The table covers 7 crystals of space group P-4m2 that contain germanium. Each row gives the lattice parameter a and band gap as calculated with LAK in VASP 6.6.1.

| crystal | a (Å) | band gap (eV) |
|---|---|---|
| SiGe2C | 3.605 | 0.0 |
| HfSiGe2 | 4.131 | 0.0 |
| SiGe2Sn | 4.177 | 0.4 |
| Si2GeSn | 4.132 | 0.7 |
| SiGe3 | 4.030 | 0.7 |
| Si3Ge | 3.915 | 0.9 |
| Si7Ge | 3.888 | 1.1 |

The lattice parameter a does not follow the band gap in any clear way across these crystals.